## Crystals of space group Pnma: Young's modulus, minimum direct gap and density

Take 7 crystals of space group Pnma. Their Young's modulus, minimum direct gap and density were worked out with PBE in the unnamed plane-wave code, and that is what the table shows.

<table>
<tr><th>crystal</th><th>Young's modulus (GPa)</th><th>minimum direct gap (eV)</th><th>density (g/cm³)</th></tr>
<tr><td>ScHO2</td><td>144.59</td><td>4.67</td><td>3.206</td></tr>
<tr><td>AlHO2</td><td>262.31</td><td>5.53</td><td>3.281</td></tr>
<tr><td>SrMgO2</td><td>109.41</td><td>3.52</td><td>4.215</td></tr>
<tr><td>HfSO5</td><td>86.40</td><td>4.24</td><td>4.239</td></tr>
<tr><td>CrHO2</td><td>210.76</td><td>1.50</td><td>4.253</td></tr>
<tr><td>GaHO2</td><td>181.03</td><td>3.34</td><td>4.990</td></tr>
<tr><td>YCoO3</td><td>241.19</td><td>0.35</td><td>6.209</td></tr>
</table>

On the whole, the larger the minimum direct gap, the lower the density, as a rule rather than without fail. An exception is AlHO2: its minimum direct gap is larger than that of ScHO2 (5.53 eV against 4.67 eV), yet its density is higher (3.281 g/cm³ against 3.206 g/cm³).